The table gives Fermi velocity and volume per atom for 10 crystals that contain titanium, calculated with PBEsol in VASP.

| crystal | structure | mean Fermi velocity (×10⁵ m/s) | volume per atom (Å³) |
|---|---|---|---|
| TiO | rock salt | 5.86 | 9.451 |
| TiTaB2 | R-3m | 6.73 | 11.576 |
| TiCoCu2 | Pmmm | 3.25 | 11.914 |
| TiAlPd2 | Heusler | 2.98 | 14.742 |
| TiNbSi2 | Heusler | 3.41 | 14.940 |
| Ti2SnO | Cmmm | 3.78 | 15.328 |
| TiAg3 | I4/mmm | 2.92 | 16.440 |
| ZrTi2 | I4/mmm | 2.25 | 18.460 |
| Ti2CdPb | Pmmm | 3.13 | 18.942 |
| Ti2SiPb | P-6m2 | 2.55 | 19.214 |

The highest Fermi velocity is that of TiTaB2, at 6.73 ×10⁵ m/s, and the lowest is that of ZrTi2, at 2.25 ×10⁵ m/s. A higher Fermi velocity tends to go with a smaller volume per atom, with some exceptions. The tendency fails for Ti2SnO and TiCoCu2: Fermi velocity 3.78 ×10⁵ m/s against 3.25 ×10⁵ m/s, volume per atom 15.328 Å³ against 11.914 Å³. The crystal with the higher Fermi velocity, Ti2SnO, has the larger volume per atom. Volume per atom values of 18.942 Å³ for Ti2CdPb and 16.440 Å³ for TiAg3 give another exception: the volume per atom of Ti2CdPb is larger, although its Fermi velocity is higher (3.13 ×10⁵ m/s against 2.92 ×10⁵ m/s).